**Computed volume per atom and density of crystals of the Cu3Au type that contain sulfur**

For 13 crystals of the Cu3Au type that contain sulfur, the volume per atom and density were calculated with PBE, using the unnamed code, and are given in the following table. No calculation enters the mean atomic mass, which is given by the formula of each crystal.

| crystal | mean atomic mass (u) | volume per atom (Å³) | density (g/cm³) |
|---|---|---|---|
| Cu3S | 55.67 | 12.72 | 7.3 |
| Ru3S | 83.82 | 13.70 | 10.2 |
| BeS3 | 26.30 | 14.97 | 2.9 |
| WS3 | 70.00 | 15.33 | 7.6 |
| Si3S | 29.08 | 15.55 | 3.1 |
| Zn3S | 57.05 | 16.57 | 5.7 |
| ZnS3 | 40.39 | 16.67 | 4.0 |
| NaS3 | 29.79 | 17.59 | 2.8 |
| Ge3S | 62.49 | 19.33 | 5.4 |
| Hf3S | 141.88 | 19.59 | 12.0 |
| Ga3S | 60.31 | 20.02 | 5.0 |
| Sn3S | 97.05 | 25.61 | 6.3 |
| Ca3S | 38.07 | 30.66 | 2.1 |

A higher density goes, as a rule, with a higher mean atomic mass. A counterexample is provided by Cu3S and Ge3S. The density is 7.3 g/cm³ for Cu3S and 5.4 g/cm³ for Ge3S, so that of Cu3S is higher. The mean atomic mass is 55.67 u for Cu3S and 62.49 u for Ge3S, so that of Cu3S is lower. Comparing Ge3S with Cu3S, the heavier atoms of Ge3S would raise its density, but its volume per atom of 19.33 Å³, compared with 12.72 Å³, lowers it by more. The lower density of Ge3S results from this alone. The density ranges from 2.1 g/cm³ for Ca3S to 12.0 g/cm³ for Hf3S.